**Computed density of states near the Fermi level and defect formation energy of aluminium vacancies**

For 13 aluminium vacancies, density of states near the Fermi level and defect formation energy were calculated with PBEsol in GPAW and are tabulated below.

```
crystal,crystal structure,defect,DOS within 0.4 eV of the Fermi level (states/eV per atom),defect formation energy (eV)
CaAlAs,P3m1,"Al vacancy, cell of 26 atoms",0.2,0.292
YAl2Ge2,P-3m1,"Al vacancy, cell of 29 atoms",0.2,0.521
Al2Cu,Pmmm,"Al vacancy (next to 8 Al and 4 Cu), cell of 35 atoms",0.3,0.719
Al5Co,P2/m,"Al vacancy (next to 10 Al and 2 Co), cell of 35 atoms",0.4,0.734
Al2Au,I4/mcm,"Al vacancy, cell of 23 atoms",0.4,0.809
TiAl2,Cmmm,"Al vacancy (site 1 of 3), cell of 35 atoms",0.6,1.380
Al4CuPt,I422,"Al vacancy, cell of 23 atoms",0.4,1.607
AlFe3,Fm-3m,"Al vacancy, cell of 31 atoms",0.9,2.019
TaNbAl6,C2/m,"Al vacancy (next to 8 Al, 3 Nb and 1 Ta), cell of 23 atoms",0.4,2.810
Ti4AlInC2,P-6m2,"Al vacancy, −1.5% biaxial strain in the (0001) plane, cell of 31 atoms",0.5,3.073
AlRe2,I4/mmm,"Al vacancy, cell of 26 atoms",0.5,3.264
AlCo,CsCl type,"Al vacancy, cell of 31 atoms",0.4,3.385
Al6CuRu5,Cmmm,"Al vacancy (next to 6 Al and 8 Ru), cell of 23 atoms",0.7,4.568
```

Crystals with a higher defect formation energy mostly have a higher density of states near the Fermi level as well. Counter to this, the density of states near the Fermi level of the Al vacancy in AlCo (0.4 states/eV per atom) is lower than that of the Al vacancy in TiAl2 (0.6 states/eV per atom), although the Al vacancy in AlCo has the higher defect formation energy (3.385 eV against 1.380 eV). The trend also fails for the Al vacancy in AlRe2 versus the Al vacancy in AlFe3, where the higher defect formation energy of the Al vacancy in AlRe2 (3.264 eV vs. 2.019 eV) is accompanied by a lower density of states near the Fermi level (0.5 states/eV per atom vs. 0.9 states/eV per atom). The defect formation energy is highest for the Al vacancy in Al6CuRu5, at 4.568 eV, and lowest for the Al vacancy in CaAlAs, at 0.292 eV.

Defect energies are for neutral defects, with atoms exchanged with the pure elements.